## Calculated volume per atom and density for crystals of space group P-6m2

Below you'll find 10 crystals of space group P-6m2 with their volume per atom and density. These are calculated values. The method was r2SCAN+rVV10, run in VASP.

```
crystal  volume per atom (Å³)  density (g/cm³)
MoTe2                   28.42            6.839
WSe2                    22.65            8.352
Be2Sb3P                 21.31            5.380
Ga2SbP3                 18.35            5.341
Cs2TlF3                 24.90            5.859
CdO2                    13.70            5.834
Zn2AsP3                 16.88            4.896
Cu3Ge                   12.78            8.552
Ca2PtS3                 19.41            5.294
MoS2                    19.77            4.482
```

There is no clear link between density and volume per atom among these crystals. For reference, density is mean atomic mass over volume per atom. Using u and Å³, the factor 1.6605 turns that ratio into g/cm³. The 3 crystals that contain phosphorus have a mean density of 5.206 g/cm³. The others average 6.459 g/cm³. Cu3Ge has the highest density in the table, at 8.552 g/cm³. MoS2 has the lowest, at 4.482 g/cm³. Cs2TlF3 has a density of 5.859 g/cm³ and CdO2 one of 5.834 g/cm³, nearly the same. The volume per atom is 24.90 Å³ for Cs2TlF3 but 13.70 Å³ for CdO2.